### Point defects in crystals that contain aluminium, calculated outward shift of the neighbours, maximum shift of a host atom and gap between filled and empty levels

Below are the calculated outward shift of the neighbours, maximum shift of a host atom and gap between filled and empty levels of 9 point defects in crystals that contain aluminium. All values were obtained with r2SCAN in VASP 6.6.1.

\begin{tabular}{lrrrrr}
\hline
crystal & crystal structure & defect & mean outward shift of neighbours (Å) & max. shift of a host atom (Å) & gap between filled and empty levels (eV) \\
\hline
AlCuCl4 & P-42c & Cu vacancy, cell of 23 atoms & 0.043 & 0.09 & 0.00 \\
AlInO3 & Cm & In-on-Al antisite (4-fold site), cell of 30 atoms & 0.236 & 0.27 & 2.28 \\
AlGa4AsP4 & Cm & Ga vacancy (site 3 of 4), cell of 29 atoms & -0.079 & 0.12 & 0.00 \\
AlGaIn2As4 & R3m & Ga-on-As antisite (next to 1 Al and 3 In), cell of 32 atoms & 0.009 & 0.14 & 0.00 \\
Al5Ga3Sb8 & Cm & Al vacancy (site 3 of 4), cell of 31 atoms & -0.177 & 0.23 & 0.00 \\
LuAl3O6 & R3 & Al vacancy (site 1 of 3), cell of 39 atoms & 0.201 & 0.47 & 0.78 \\
AlBP2 & P3m1 & B vacancy (site 2 of 3), cell of 47 atoms & -0.337 & 1.77 & 0.00 \\
Al2InSb3 & I-4m2 & In-on-Al antisite, cell of 30 atoms & 0.126 & 0.13 & 1.21 \\
AlIn5N6 & P3m1 & In vacancy (site 1 of 5), cell of 35 atoms & 0.207 & 0.21 & 0.13 \\
\hline
\end{tabular}

The outward shift of the neighbours ranges from −0.337 Å for the B vacancy in AlBP2 to 0.236 Å for the In-on-Al antisite in AlInO3. Where the outward shift of the neighbours is larger, the gap between filled and empty levels is usually larger as well.

The tendency does not hold for the In vacancy in AlIn5N6 and the In-on-Al antisite in Al2InSb3. Although the In vacancy in AlIn5N6 has the larger outward shift of the neighbours, 0.207 Å compared with 0.126 Å, its gap between filled and empty levels of 0.13 eV is smaller than the 1.21 eV of the In-on-Al antisite in Al2InSb3. The mean outward shift of the neighbours is 0.144 Å among the 4 crystals that contain indium and −0.070 Å among the others.